We report the distance to the site's neighbours and change in volume per atom of 17 point defects in crystals that contain cobalt, calculated at the MEAM level with LAMMPS.

| crystal | crystal structure | defect | mean distance to neighbours (Å) | change in volume (%) |
|---|---|---|---|---|
| MnCo4Ni3 | P-4m2 | 12.5% Fe | 2.516 | 0.57 |
| AlCo | CsCl type | 12.5% Ni | 2.470 | 0.32 |
| Fe4Co | R-3m | 25% Mn | 2.484 | 0.32 |
| Fe2Co3Ni3 | Pmmm | 8.33% Mn | 2.528 | 0.29 |
| Fe4Co3Ni | Im-3m | Mn-doped, cell of 32 atoms | 2.488 | 0.19 |
| Co | fcc | 3.7% Mn | 2.506 | 0.13 |
| Al7Co | P-1 | Ni-doped, cell of 32 atoms | 2.722 | 0.13 |
| Mn2FeCo | P4mm | 12.5% Ni | 2.462 | 0.13 |
| Fe9Co7 | Pm-3m | 5.56% Mn | 2.483 | 0.09 |
| MnFeCo6 | Pmm2 | Ni-doped, cell of 32 atoms | 2.517 | 0.09 |
| Fe5Co3 | Im-3m | Mn-doped, cell of 32 atoms | 2.482 | 0.07 |
| Fe5Co | Cmmm | 11.1% Ni | 2.458 | 0.05 |
| Mn3Fe3Co2 | P-4m2 | 16.7% Ni | 2.453 | 0.02 |
| Mn2CoNi9 | P4/mmm | Fe-doped, cell of 48 atoms | 2.518 | −0.01 |
| Al3Co | Cu3Au type | 25% Ni | 2.685 | −0.09 |
| MnFeCoNi5 | P4/mmm | Cr-doped, cell of 32 atoms | 2.511 | −0.20 |
| MnFe2Co | P2/m | 12.5% Ni | 2.451 | −0.20 |

Despite an almost identical distance to the site's neighbours, at 2.516 Å for MnCo4Ni3 with 12.5% Fe and 2.506 Å for Co with 3.7% Mn, the two crystals differ markedly in change in volume per atom: 0.57 % against 0.13 %. No clear relationship between the distance to the site's neighbours and the change in volume per atom emerges from this table.